This table gives calculated values of the density and volume per atom for 12 crystals that contain ruthenium. The calculations were carried out with WC in GPAW 26.7.0.

```
crystal            density (g/cm³)  volume per atom (Å³)
Al2Ru (P4/mmm)                5.15                  16.7
Al3CuRu2 (P4/mmm)             7.25                  13.2
RuPbAsP (P3m1)                7.47                  23.0
RuSi (P2_13)                  8.23                  13.0
RuTeSe (Pmn2_1)               8.41                  20.3
Al3AuRu2 (P4/mmm)             9.44                  14.1
Al3PtRu2 (P4/mmm)             9.74                  13.6
Cu3Ru (Pmmm)                  9.98                  12.1
NbCo2Ru (P4/mmm)             10.29                  12.6
Ru3W (P6_3/mmc)              14.50                  13.9
HfTlIrRu (F-43m)             16.64                  16.9
PtRu (P4/nmm)                17.22                  14.3
```

Of all the entries, Cu3Ru shows the smallest volume per atom and RuPbAsP the largest, with values of 12.1 Å³ and 23.0 Å³ respectively. No clear connection between the density and the volume per atom can be seen among these crystals. A crystal's density follows from two quantities, the mean atomic mass and the volume per atom. Dividing the first by the second, in u and Å³, and multiplying by 1.6605 gives the density in g/cm³.